Below are band gap and formation energy of 6 crystals of space group P-62m. All values come from rVV10 calculations in VASP 6.6.1.

```
crystal     band gap (eV)  formation energy (eV/atom)
AlB5Sb6               0.0                       0.841
Si3Ge2SnC6            1.2                       0.678
AlB5As6               0.4                       0.430
AlB5P6                0.5                       0.034
Al5BN6                2.1                      -1.013
AlB5N6                3.8                      -1.147
```

The band gap is largest for AlB5N6, at 3.8 eV, and smallest for AlB5Sb6, at 0.0 eV. The formation energy and the band gap largely run against each other: a higher formation energy usually comes with a smaller band gap. One exception is Si3Ge2SnC6 compared with AlB5As6: its formation energy is higher (0.678 eV/atom against 0.430 eV/atom), but its band gap is larger (1.2 eV against 0.4 eV).